# Density of states near the Fermi level and Fermi velocity of crystals that contain hydrogen

We calculated the density of states near the Fermi level and Fermi velocity of 10 crystals that contain hydrogen with PBE, using Elk 10.4.9. The results are summarized in the table. These calculations start from structures that had already been relaxed with PBEsol. The mean atomic mass in the table follows from the chemical formula alone.

```
crystal,structure,mean atomic mass (u),DOS within 0.2 eV of the Fermi level (states/eV per atom),mean Fermi velocity (×10⁵ m/s)
PtH,rock salt,98.0,0.26,7.37
LuH2,fluorite,59.0,0.19,7.23
VMoH,Cm,49.3,0.40,5.39
ZrMoH,Amm2,62.7,0.60,5.07
CoH,rock salt,30.0,0.61,3.59
TiMoH,Cm,48.3,0.73,3.57
VH,rock salt,26.0,0.78,3.06
MnMoH,P3m1,50.6,0.74,2.87
TiH2,I4/mmm,16.6,0.37,2.53
TiH2,fluorite,16.6,0.56,1.94
```

In most cases, a crystal whose mean atomic mass is higher also has a higher Fermi velocity. For MnMoH and CoH, the relation is reversed. The mean atomic mass of MnMoH is higher (50.6 u against 30.0 u), but its Fermi velocity is lower (2.87 ×10⁵ m/s against 3.59 ×10⁵ m/s). The Fermi velocity ranges from 1.94 ×10⁵ m/s for TiH2 (fluorite) to 7.37 ×10⁵ m/s for PtH.